## Calculated band gaps for crystals that contain sulfur

We calculate the band gaps of 19 crystals that contain sulfur with LDA, running FLEUR, and collect the results in this table. We take the crystal structures from relaxations carried out with rVV10. Unlike the other columns, the mean atomic mass follows from the formula rather than from the calculations.

| crystal | band gap (eV) | mean atomic mass (u) |
|---|---|---|
| NbSbS4 (P-6m2) | 0.00 | 57.2 |
| CrMoS4 (P-6m2) | 0.16 | 46.0 |
| ZrSeS (P3m1) | 0.50 | 67.4 |
| Bi2Sb2S3 (R-3m) | 0.00 | 108.2 |
| MoSeS (P3m1) | 0.00 | 69.0 |
| ReMoS4 (P-6m2) | 0.00 | 68.4 |
| Pb2SO (Pmc2_1) | 0.74 | 115.6 |
| WSnSe2S2 (P3m1) | 0.00 | 87.4 |
| PtGeSe2S2 (P2/m) | 0.20 | 81.6 |
| Ge4TeSeS2 (Pm) | 0.69 | 70.2 |
| VSnS4 (P-3m1) | 0.00 | 49.6 |
| Ge4Te3S (Pm) | 0.35 | 88.2 |
| SnBiSbS4 (R3m) | 0.38 | 82.5 |
| SnS2 (P6_3mc) | 0.75 | 60.9 |
| TaSbS4 (P-6m2) | 0.00 | 71.8 |
| TiS2 (P4_2/nmc) | 0.95 | 37.3 |
| NbVS4 (P-6m2) | 0.00 | 45.3 |
| WMoTe3S (P3m1) | 0.30 | 115.8 |
| GeBiSb3S7 (P3m1) | 0.36 | 72.6 |

Nearly equal band gaps (0.74 eV for Pb2SO, 0.75 eV for SnS2) go with clearly different mean atomic masses (115.6 u and 60.9 u). In these data, the mean atomic mass does not follow the band gap in any clear way.